**Electron affinity, band gap and maximum atomic spin moment of sheets that contain chromium**

The values in the table are computed ones: the electron affinity, band gap and maximum atomic spin moment of 6 sheets that contain chromium, from HSE06 runs in VASP. The crystal structures were relaxed beforehand with rev-vdW-DF2, a different method from the one used for these values.

\begin{tabular}{lrrrr}
\hline
crystal & form & electron affinity (eV) & band gap (eV) & max. spin moment of an atom (μB) \\
\hline
CrClO & single layer & 4.23 & 3.384 & 2.9 \\
CrCl3 & single layer & 4.43 & 4.026 & 3.0 \\
CrBr3 & 2 layers & 4.51 & 2.955 & 3.1 \\
CrPS4 & 2 layers & 4.53 & 2.096 & 3.1 \\
CrPSe4 & 2 layers & 4.93 & 1.001 & 3.2 \\
CrSBr & 2 layers & 5.09 & 1.833 & 3.1 \\
\hline
\end{tabular}

In the maximum atomic spin moment column the two ends are CrPSe4 and CrClO: CrPSe4 has the largest maximum atomic spin moment with 3.2 μB, and CrClO the smallest maximum atomic spin moment with 2.9 μB. Most crystals with a larger band gap show a smaller maximum atomic spin moment, but this holds as a tendency rather than a rule. An example that breaks the trend is CrCl3, which has a larger band gap than CrClO (4.026 eV and 3.384 eV) but a maximum atomic spin moment that is larger (3.0 μB and 2.9 μB).